Each row of the table is one of 16 crystals that contain antimony. The columns give the density, elastic constant C33 and elastic constant C12. All entries were obtained with MACE-MPA-0 in MACE 0.3.16.

```
crystal      structure  density (g/cm³)  C33 (GPa)  C12 (GPa)
Rb5AuSb2          R-3m              4.3       38.7         13
Hg2SbBr           P3m1              7.7       54.5         44
AlB2Sb2P          P3m1              4.8       64.3         21
In4SbAsP2        I-42m              5.0       69.9         47
ZnSiSb2            R3m              4.9       70.8         42
InAgSb2          P-6m2              7.1       74.9         47
Ga2In3Sb5          R3m              5.4       83.9         30
AlGa4In3Sb8       P3m1              5.3       89.2         35
InAu2Sn2Sb       P-4m2              9.2       91.8         64
Ga3InSb4          P3m1              5.4       93.6         34
Al2SbP            P3m1              3.4      131.6         51
Ga3SbP2           P3m1              4.6      131.8         40
Al8SbP7            R3m              2.7      162.4         62
WMoSb2           P-3m1             10.0      184.0         86
InNi2AuSb         P3m1             10.5      191.1         95
InFeCo4NiSb       R-3m              9.3      322.9        137
```

The elastic constant C33 and the elastic constant C12 tend to rise together. This holds for most, though not necessarily all, entries. Compare Ga3InSb4 with In4SbAsP2. Ga3InSb4 has the higher elastic constant C33 of the two, 93.6 GPa against 69.9 GPa. Its elastic constant C12 is still lower, 34 GPa against 47 GPa. This pair is an exception. No crystal in the table exceeds the elastic constant C12 of InFeCo4NiSb, which is 137 GPa. None falls below that of Rb5AuSb2, which is 13 GPa. Calculations of this kind leave open whether each crystal can be made. Some of the crystals exist only on paper.